### Electron affinity, surface energy and minimum direct gap of films with (100) faces

For 10 films with (100) faces, the electron affinity, surface energy and minimum direct gap were calculated with r2SCAN using GPAW 26.7.0. The results are collected in the following table.

```
crystal	crystal structure	film	electron affinity (eV)	surface energy (J/m²)	minimum direct gap (eV)
NaCuSe(100)	P4/nmm	4.0 Å	2.4	0.454	0.346
AlGa2As3(100)	Imm2	6.0 Å	4.8	0.815	1.041
SnSiO4(100)	Pmn2_1	8.9 Å	5.6	1.444	1.060
Ag3PS4(100)	Pmn2_1	15.1 Å	3.8	0.316	1.981
GeO2(100)	Pbcn	6.5 Å	6.2	1.802	2.728
TiGeO4(100)	P-42_1m	6.8 Å	5.5	1.031	2.833
K2HBrO(100)	P2_1/m	19.0 Å	0.6	0.222	4.077
ZrHfO4(100)	Cmmm	13.7 Å	3.5	1.106	4.212
HfO2(100)	I4_1/amd	6.0 Å	2.2	1.258	4.748
KHF2(100)	I4/mcm	5.5 Å	1.0	0.272	7.923
```

The electron affinity and the surface energy show a broad tendency to go together. Crystals with a larger electron affinity mostly also have a higher surface energy. The trend does not hold for all pairs. The electron affinity of AlGa2As3(100) is larger than that of HfO2(100) (4.8 eV against 2.2 eV), but its surface energy is lower (0.815 J/m² against 1.258 J/m²).